## Density, band gap and lattice parameter a of crystals with the zinc-blende structure: calculated values

The density, band gap and lattice parameter a of 12 crystals with the zinc-blende structure were obtained from SCAN calculations performed with GPAW 26.7.0 and are collected in the table. The column for the mean atomic mass is given by the formula and does not depend on the calculations.

| crystal | mean atomic mass (u) | density (g/cm³) | band gap (eV) | a (Å) |
|---|---|---|---|---|
| HgSe | 140 | 7.963 | 0.000 | 6.15 |
| TaC | 96 | 11.638 | 0.000 | 4.79 |
| InN | 64 | 6.909 | 0.000 | 4.98 |
| WC | 98 | 12.884 | 0.000 | 4.66 |
| HgS | 116 | 7.481 | 0.000 | 5.91 |
| GaBi | 139 | 7.352 | 0.000 | 6.31 |
| TiN | 31 | 4.293 | 0.000 | 4.57 |
| TaGe | 127 | 8.728 | 0.000 | 5.78 |
| InSb | 118 | 5.718 | 0.000 | 6.50 |
| SiSn | 73 | 4.512 | 0.743 | 6.00 |
| AlAs | 51 | 3.704 | 1.752 | 5.67 |
| AlN | 20 | 3.260 | 3.943 | 4.37 |

A larger lattice parameter a is, in most cases, accompanied by a higher mean atomic mass. AlAs goes against this: its lattice parameter a is larger than that of WC (5.67 Å against 4.66 Å), yet its mean atomic mass is lower (51 u against 98 u).